For this exercise we take 12 crystals of two elements and tabulate their minimum direct gaps, values that were calculated with PBE+D3(BJ) using SIESTA 5.4.2. The calculations were done on structures relaxed beforehand with a separate method, PBE. Only the mean atomic mass does not stem from the calculations, since the formula already determines it.

| crystal | minimum direct gap (eV) | mean atomic mass (u) |
|---|---|---|
| B2Te5 (I4/m) | 1.192 | 94 |
| Sr2Ge (Pnma) | 0.409 | 83 |
| Li3Bi (P6_3/mmc) | 0.783 | 57 |
| Rb2S3 (Cmc2_1) | 1.413 | 53 |
| ZnS (R3m) | 2.308 | 49 |
| ZnS (P6_3mc) | 2.291 | 49 |
| Ge3N4 (P6_3/m) | 1.902 | 39 |
| Ga2O3 (R-3c) | 2.486 | 37 |
| Al4C3 (R-3m) | 1.970 | 21 |
| Si3N4 (P6_3/m) | 4.338 | 20 |
| SiO2 (P4_12_12) | 5.761 | 20 |
| SiO2 (P3_221) | 5.995 | 20 |

The minimum direct gap ranges from 0.409 eV for Sr2Ge up to 5.995 eV for SiO2 (P3_221). If we order the crystals by mean atomic mass, the minimum direct gap mostly decreases along the list, so a higher mean atomic mass tends to come with a smaller minimum direct gap. A case that runs against it is ZnS (R3m), whose mean atomic mass of 49 u exceeds the 21 u of Al4C3, while its minimum direct gap of 2.308 eV is larger than the value for Al4C3, 1.970 eV.